Calculated distance to the site's neighbours and maximum gap near the Fermi level of antimony-doped crystals

Calculations with PBEsol, performed in the unnamed plane-wave code, provide the distance to the site's neighbours and maximum gap near the Fermi level of the 8 antimony-doped crystals gathered in the following table.

| crystal | crystal structure | defect | mean distance to neighbours (Å) | max. gap near the Fermi level (eV) |
|---|---|---|---|---|
| Cd4Te2SeS | Pm | Sb-doped, cell of 32 atoms | 2.7391 | 0.271 |
| Ga2Se3 | I4_1md | Sb-doped, cell of 40 atoms | 2.6273 | 1.003 |
| CuPN2 | I-42d | Sb-doped, cell of 40 atoms | 1.9739 | 1.048 |
| ZrTiSe4 | – | Sb-doped, sheet, cell of 36 atoms | 2.9022 | 0.262 |
| CdSe | zinc blende | Sb-doped, cell of 32 atoms | 2.7886 | 0.736 |
| GeNi2O4 | spinel | Sb-doped, cell of 28 atoms | 2.2383 | 0.203 |
| Si4SnC5 | Cm | Sb-doped, cell of 50 atoms | 2.1022 | 0.955 |
| Mg2SiO4 | Cmc2_1 | Sb-doped, cell of 42 atoms | 2.1010 | 2.165 |

A larger maximum gap near the Fermi level generally goes along with a smaller distance to the site's neighbours in this set. An example of an exception is provided by Sb-doped CdSe and Sb-doped GeNi2O4. The maximum gap near the Fermi level is larger for Sb-doped CdSe (0.736 eV) than for Sb-doped GeNi2O4 (0.203 eV), but the distance to the site's neighbours is larger for Sb-doped CdSe, at 2.7886 Å against 2.2383 Å.

Among these crystals, Sb-doped ZrTiSe4 has the largest distance to the site's neighbours, at 2.9022 Å, while Sb-doped CuPN2 has the smallest, at 1.9739 Å. The mean distance to the site's neighbours is 2.7643 Å among the 4 crystals that contain selenium and 2.1038 Å among the remaining ones.